**Density of states near the Fermi level and defect formation energy across point defects in crystals that contain carbon**

Below are the density of states near the Fermi level and defect formation energy of 8 point defects in crystals that contain carbon, all computed with PBE using VASP 6.6.1.

```
crystal      crystal structure                                               defect  DOS within 0.4 eV of the Fermi level (states/eV per atom)  defect formation energy (eV)
Ti4ZnSiC2                P-6m2           Ti vacancy (site 1 of 2), cell of 31 atoms                                                        0.6                           5.2
Nb2GaC                P6_3/mmc                         Nb vacancy, cell of 31 atoms                                                        0.4                           3.6
Ta2Nb2C3                   R3m           Nb vacancy (6-fold site), cell of 27 atoms                                                        0.4                           4.8
ZrHf6TiC2N6                 Pm            C vacancy (site 1 of 2), cell of 31 atoms                                                        0.3                           2.0
ZrTa4C5                   C2/m  C vacancy (next to 5 Ta and 1 Zr), cell of 29 atoms                                                        0.3                           0.6
TaSi3C4                   P3m1            C vacancy (site 2 of 4), cell of 31 atoms                                                        0.3                           2.1
Zr3Hf3CN5                   Cm      C-on-N antisite (site 5 of 5), cell of 36 atoms                                                        0.3                           1.9
Si2GeC                    P3m1    Ge-on-Si antisite (site 5 of 6), cell of 36 atoms                                                        0.2                           0.0
```

Of all entries, the Ti vacancy in Ti4ZnSiC2 has the highest defect formation energy (5.2 eV) and the Ge-on-Si antisite in Si2GeC the lowest defect formation energy (0.0 eV). Crystals with a higher defect formation energy mostly have a higher density of states near the Fermi level as well. The defect formation energy averages 1.5 eV among the 3 crystals that contain zirconium and 3.1 eV among the rest. Only neutral defects are considered, and the pure elements serve as the source and sink for exchanged atoms.